This entry covers 11 point defects in crystals that contain aluminium. Their outward shift of the neighbours and defect formation energy were calculated with PBE, using CP2K.

\begin{tabular}{lrrrr}
\hline
crystal & crystal structure & defect & mean outward shift of neighbours (Å) & defect formation energy (eV) \\
\hline
ScAlSb2 & R3m & Al vacancy, cell of 27 atoms & -0.081 & 2.74 \\
TiAl4Cu & Cmmm & Ti-on-Al antisite (site 5 of 5), cell of 24 atoms & -0.061 & 0.63 \\
AlGa2P3 & P3m1 & Al-on-Ga antisite (site 3 of 4), cell of 48 atoms & -0.008 & -0.42 \\
GaAlP2 & P4/mmm & Al-on-P antisite (next to 4 Al and 2 Ga), cell of 32 atoms & 0.181 & 1.17 \\
TiNb2Al9 & C2/m & Al vacancy (site 2 of 5), cell of 35 atoms & -0.057 & 2.72 \\
Al2CoRu & Heusler & Al-on-Co antisite, cell of 32 atoms & 0.110 & 0.65 \\
Al2Ga3As3P2 & R3m & Ga-on-P antisite (next to 4 Al), cell of 30 atoms & 0.067 & 3.19 \\
Sc2AlGaN4 & P4/mmm & Al-on-Ga antisite, cell of 32 atoms & -0.061 & -2.08 \\
AlInAsP & Pm & In-on-As antisite (site 2 of 3), cell of 24 atoms & 0.148 & 2.69 \\
Al4CuIrRu2 & Pmmm & Al-on-Ir antisite, cell of 32 atoms & 0.089 & 1.91 \\
AlGaInP3 & P3m1 & Ga-on-Al antisite, cell of 24 atoms & 0.012 & 0.44 \\
\hline
\end{tabular}

The Ga-on-P antisite in Al2Ga3As3P2 has the highest defect formation energy in the table, at 3.19 eV. The Al-on-Ga antisite in Sc2AlGaN4 has the lowest, at -2.08 eV. The defect formation energy and the outward shift of the neighbours show no clear relation in this table.

The Al vacancy in ScAlSb2 and the In-on-As antisite in AlInAsP match closely in defect formation energy (2.74 eV, 2.69 eV). Their outward shift of the neighbours values of -0.081 Å and 0.148 Å do not. The 5 crystals that contain gallium have a mean defect formation energy of 0.46 eV. The others have a mean of 1.89 eV.

Defect energies refer to neutral defects. The reference for added or removed atoms is the pure elements.